## Results for crystals that contain sulfur: volume per atom and Poisson's ratio

This section reports volume per atom and Poisson's ratio of 17 crystals that contain sulfur, computed with PET-OMat-S in UPET 0.3.1.

| crystal | structure | volume per atom (Å³) | Poisson's ratio |
|---|---|---|---|
| K4SeS | R-3m | 36.769 | 0.3075 |
| BaPbS2 | P2_1/c | 31.863 | 0.2711 |
| Sn2Pb2TeSe2S | P4/mmm | 29.724 | 0.2963 |
| CdHgSeS | P3m1 | 28.438 | 0.3564 |
| Sn3PbSe3S | P4/mmm | 27.720 | 0.2878 |
| GeSnTeS | P4/mmm | 26.921 | 0.3048 |
| Cd2HgS3 | P3m1 | 26.415 | 0.3468 |
| Cd4Te2SeS | P4/mmm | 25.769 | 0.2945 |
| Hg4TeSe2S | P4/mmm | 25.306 | 0.3348 |
| Na6B2Se5S | P1 | 24.039 | 0.2252 |
| InCuSeS | Cc | 23.458 | 0.3274 |
| MgMnS2 | P-4m2 | 22.508 | 0.3539 |
| NaGaS2 | I4/mcm | 20.800 | 0.3109 |
| Zn3InSe3S | P4/mmm | 20.296 | 0.2726 |
| Al2GaInS6 | R3 | 19.032 | 0.3108 |
| Zn3SiGe2C3S3 | P31m | 15.129 | 0.2313 |
| V2SeS | P-6m2 | 14.498 | 0.1799 |

No clear relation between the Poisson's ratio and the volume per atom is apparent in this table. The Poisson's ratio of K4SeS (0.3075) is close to that of Al2GaInS6 (0.3108), while their volumes per atom differ markedly: 36.769 Å³ against 19.032 Å³.

It is not shown here that all of these crystals are obtainable. Several may exist only on paper.